**Calculated effective electron mass and band gap for crystals of three elements**

For 13 crystals of three elements, the effective electron mass and band gap were calculated with PBE+D3(BJ), using GPAW. The results are collected in the table that follows. The atomic positions and cell shapes come from a prior relaxation at the PBEsol level. Unlike the other columns, the mean atomic mass was not calculated but derived from each formula. Band gaps calculated with PBE+D3(BJ) are usually smaller than those measured.

| crystal | structure | electron mass (mₑ) | band gap (eV) | mean atomic mass (u) |
|---|---|---|---|---|
| NaLi7F8 | Fm-3m | 0.81 | 8.566 | 14.0 |
| SiCO4 | C222_1 | 0.81 | 6.673 | 17.3 |
| Na5Li3F8 | I4/mmm | 0.64 | 6.927 | 18.0 |
| ZnCO3 | R-3c | 0.69 | 3.729 | 25.1 |
| AlAsO4 | P3_221 | 0.62 | 4.022 | 27.7 |
| CdCO3 | R-3c | 0.59 | 2.891 | 34.5 |
| AlGaS3 | Cm | 0.57 | 1.350 | 38.6 |
| Mg3TeS2 | P31m | 0.24 | 2.211 | 44.1 |
| SrSb2O6 | P-31m | 0.41 | 3.034 | 47.5 |
| Cu3AgO2 | R-3m | 1.13 | 0.731 | 55.1 |
| Ga2CdSe4 | I-4 | 0.14 | 1.487 | 81.1 |
| Zn2TeSe | P3m1 | 0.10 | 0.616 | 84.3 |
| ZnCd3Se4 | P3m1 | 0.07 | 0.672 | 89.8 |

A larger effective electron mass usually goes along with a lower mean atomic mass, although the pattern is not strict. One departure from the rule concerns Cu3AgO2 and AlAsO4. Although Cu3AgO2 has the larger effective electron mass (1.13 mₑ, compared with 0.62 mₑ), its mean atomic mass of 55.1 u is higher than the 27.7 u of AlAsO4.

Among these crystals, Cu3AgO2 has the largest effective electron mass, at 1.13 mₑ, and ZnCd3Se4 the smallest, at 0.07 mₑ. The 3 crystals that contain selenium have a mean effective electron mass of 0.10 mₑ, the others one of 0.65 mₑ.